# Table of band gap, elastic constant C11, mean nearest-neighbour distance and transverse speed of sound for crystals that contain titanium

The following table contains calculated values: the band gap, elastic constant C11, mean nearest-neighbour distance and transverse speed of sound of 10 crystals that contain titanium, obtained with AM05 in SIESTA 5.4.2.

```
crystal         structure  band gap (eV)  C11 (GPa)  mean nearest-neighbour distance (Å)  transverse speed of sound (km/s)
Ti2Ni        antifluorite           0.00     178.33                                2.492                               1.2
SrTiO3   cubic perovskite           1.80     352.64                                2.114                               4.9
TiN             rock salt           0.00     640.32                                2.107                               6.1
BaTiO3                R3m           2.33     266.97                                2.058                               3.4
TiSF2              P4/mmm           0.15     236.28                                2.040                               4.3
TiO                 Pm-3m           0.00     321.76                                2.021                               3.5
TiSnO3               P4mm           1.04     188.56                                1.962                               2.7
TiHgN2               P3m1           1.25     184.84                                1.954                               1.9
TiSiO4              I-4m2           2.12     388.18                                1.803                               4.9
TiSiO4              F-43m           4.10     137.10                                1.662                               3.7
```

On the whole, the crystals with the higher transverse speed of sound are also those with the higher elastic constant C11. TiSiO4 (F-43m) and TiSnO3 form an exception: with transverse speed of sound values of 3.7 km/s and 2.7 km/s, the elastic constant C11 of TiSiO4 (F-43m) (137.10 GPa) is lower than that of TiSnO3 (188.56 GPa). TiN shows the highest elastic constant C11 in the table (640.32 GPa), while the lowest belongs to TiSiO4 (F-43m) (137.10 GPa).